# Crystals that contain lithium: band gap and effective electron mass

Below are PW91 values of band gap and effective electron mass for 6 crystals that contain lithium, obtained with SIESTA 5.4.2. The underlying crystal structures were obtained by relaxation with PBE. Unlike the other columns, the mean atomic mass is fixed by the formula alone.

| crystal | band gap (eV) | electron mass (mₑ) | mean atomic mass (u) |
|---|---|---|---|
| Li2V3MnO8 (R3m) | 0.309 | 1.701 | 25 |
| Li2NbAsO6 (R3) | 2.717 | 1.013 | 28 |
| NaLiC2 (C2) | 3.542 | 0.949 | 13 |
| Li2NbBiO6 (R3) | 1.441 | 0.659 | 41 |
| Li2TaSbO6 (R-3) | 2.735 | 0.625 | 41 |
| SrLi4Se2Br2 (P4/mmm) | 2.725 | 0.618 | 48 |

Mean atomic mass and effective electron mass tend to move in opposite directions across the table. One departure: Li2V3MnO8 exceeds NaLiC2 in mean atomic mass (25 u against 13 u), while its effective electron mass of 1.701 mₑ is larger than the 0.949 mₑ of NaLiC2. The effective electron mass is largest for Li2V3MnO8, at 1.701 mₑ, and smallest for SrLi4Se2Br2, at 0.618 mₑ.